Crystals with the hcp structure: density of states near the Fermi level, density and lattice parameter a

The table holds calculated density of states near the Fermi level, density and lattice parameter a. It covers 7 crystals with the hcp structure. The method is PW91, and the program is VASP 6.6.1.

\begin{tabular}{lrrr}
\hline
crystal & DOS within 0.2 eV of the Fermi level (states/eV per atom) & density (g/cm³) & a (Å) \\
\hline
Be & 0.1 & 1.89 & 2.2646 \\
Co & 0.9 & 9.08 & 2.4890 \\
Re & 0.8 & 20.53 & 2.7825 \\
Ti & 1.1 & 4.61 & 2.9293 \\
Hf & 0.8 & 13.23 & 3.2001 \\
Zr & 1.0 & 6.49 & 3.2242 \\
Sc & 2.0 & 3.05 & 3.3126 \\
\hline
\end{tabular}

The lattice parameter a ranges from 2.2646 Å for Be to 3.3126 Å for Sc. Where the lattice parameter a is larger, the density of states near the Fermi level is usually higher too. Compare Hf with Co. The lattice parameter a of Hf, 3.2001 Å, is larger than the 2.4890 Å of Co. The density of states near the Fermi level of Hf, 0.8 states/eV per atom, is lower than the 0.9 states/eV per atom of Co. This goes against the tendency.